Calculated volume per atom and density of crystals that contain aluminium

For 10 crystals that contain aluminium, the table gives the volume per atom and density as calculated with r2SCAN in VASP. Unlike the other columns, the mean atomic mass is taken from the formula, not from the calculations.

| crystal | volume per atom (Å³) | density (g/cm³) | mean atomic mass (u) |
|---|---|---|---|
| GaAlN2 (P4/mmm) | 8.85 | 5.8 | 31.18 |
| GaAlN2 (R-3m) | 8.83 | 5.9 | 31.18 |
| GaAlN2 (P3m1) | 10.92 | 4.7 | 31.18 |
| Al2Cu (I4/mcm) | 14.40 | 4.5 | 39.17 |
| AlCo (rock salt) | 13.25 | 5.4 | 42.96 |
| AlNi2 (P-3m1) | 11.22 | 7.1 | 48.12 |
| AlCu2 (fluorite) | 14.91 | 5.7 | 51.36 |
| AlCu3 (Fm-3m) | 11.42 | 7.9 | 54.41 |
| TaAl3Cd (Pm-3m) | 21.78 | 5.7 | 74.86 |
| Al3Pt2 (P-3m1) | 15.91 | 9.8 | 94.22 |

The volume per atom ranges from 8.83 Å³ for GaAlN2 (R-3m) to 21.78 Å³ for TaAl3Cd. Crystals with a larger volume per atom tend to have a higher mean atomic mass as well, though not without exception. The tendency does not hold for Al2Cu and AlNi2. Although Al2Cu has a larger volume per atom (14.40 Å³, compared with 11.22 Å³), its mean atomic mass is lower: 39.17 u against 48.12 u. Averaged over the 3 crystals that contain nitrogen, the volume per atom is 9.53 Å³. Over the remaining crystals it is 14.70 Å³.